For 8 crystals that contain bromine, shear modulus, bulk modulus and volume per atom were calculated with rev-vdW-DF2 using VASP 6.6.1. The results are listed below.

```
crystal  structure  shear modulus (GPa)  bulk modulus (GPa)  volume per atom (Å³)
SrIBr         P3m1                  6.5                  13                40.602
PbIBr         P3m1                  7.1                  15                38.718
CdPbBr4       P2/m                  8.2                  17                32.122
MnBr2    CdI2 type                 11.3                  22                26.387
CoBr2    CdI2 type                 10.7                  23                23.710
GaSBr         Pmmn                 20.1                  28                23.062
BaIBr         P3m1                  5.1                  12                45.622
SnPbBr6       P312                  2.6                   9                35.643
```

BaIBr has the largest volume per atom, 45.622 Å³, and GaSBr the smallest, 23.062 Å³. The table shows a tendency for bulk modulus to be lower where volume per atom is larger.

SrIBr and SnPbBr6 do not fit this pattern. Volume per atom is larger for SrIBr (40.602 Å³ against 35.643 Å³), while its bulk modulus is higher (13 GPa against 9 GPa). The 3 entries that contain iodine have an average volume per atom of 41.647 Å³, compared with 28.185 Å³ for all other entries.